The following table reports calculated values of the lattice parameter a and density for 6 crystals of the CsCl type that contain silicon, obtained at the PBEsol level in VASP. The mean atomic mass requires no calculation, since it is fixed by the formula of each crystal.

| crystal | a (Å) | mean atomic mass (u) | density (g/cm³) |
|---|---|---|---|
| SiC | 2.6201 | 20.05 | 3.7 |
| TaSi | 3.1261 | 104.52 | 11.4 |
| TiSi | 3.0803 | 37.98 | 4.3 |
| SiPb | 3.5796 | 117.64 | 8.5 |
| SiO | 2.7723 | 22.04 | 3.4 |
| CoSi | 2.7476 | 43.51 | 7.0 |

Taken together, the entries show the mean atomic mass growing with the lattice parameter a in most cases, so that a larger lattice parameter a mostly goes with a higher mean atomic mass. One pair that goes against it is TiSi and CoSi. Although TiSi has the larger lattice parameter a, 3.0803 Å compared with 2.7476 Å, its mean atomic mass of 37.98 u is lower than the 43.51 u of CoSi.